For 16 crystals that contain copper, the formation energy and density were calculated with PW91 using SIESTA 5.4.2, and the results are collected in the following table. The mean atomic mass given in the table is not a calculated result but follows directly from the chemical formula.

| crystal | structure | mean atomic mass (u) | formation energy (eV/atom) | density (g/cm³) |
|---|---|---|---|---|
| CuIr3 | Cu3Au type | 160 | 0.22 | 18.922 |
| Cu3Au3Sn2 | R-3m | 127 | 0.06 | 12.054 |
| CdCuAg | Imma | 95 | 0.03 | 9.127 |
| Ni2CuIr | Pmmm | 93 | 0.05 | 12.765 |
| AlNiCuPt | F-43m | 86 | −0.44 | 10.796 |
| InNiCuPd | F-43m | 86 | −0.16 | 9.621 |
| BaCu2Se2 | I4/mmm | 84 | −0.91 | 6.345 |
| TiCu9Pt2 | P4/mmm | 84 | −0.08 | 10.800 |
| Nb2Cu | P4/mmm | 83 | 0.66 | 7.604 |
| Ni4CuPdSn2 | R-3m | 80 | −0.13 | 9.552 |
| InNiCu | P3m1 | 79 | 0.29 | 8.466 |
| CuSbS2 | Pnma | 62 | −0.26 | 4.772 |
| Cu2ZnSnS4 | I-4 | 55 | −0.53 | 4.443 |
| Al2NiCu | P4/mmm | 44 | −0.45 | 5.743 |
| TiAl2Cu | P4/mmm | 41 | −0.40 | 4.639 |
| YTi2CuO6 | Pmn2_1 | 34 | −2.85 | 5.006 |

On the whole, the density follows the mean atomic mass, with crystals of higher mean atomic mass mostly showing a higher density. Comparing CdCuAg with TiCu9Pt2 shows a departure from the tendency: CdCuAg has the higher mean atomic mass (95 u versus 84 u) but the lower density (9.127 g/cm³ versus 10.800 g/cm³). The lower density of CdCuAg compared with TiCu9Pt2 comes from the larger room its atoms take up, with a volume per atom of 17.214 Å³ against 12.941 Å³. This outweighs the higher mean atomic mass of CdCuAg, since density is mean atomic mass divided by volume per atom.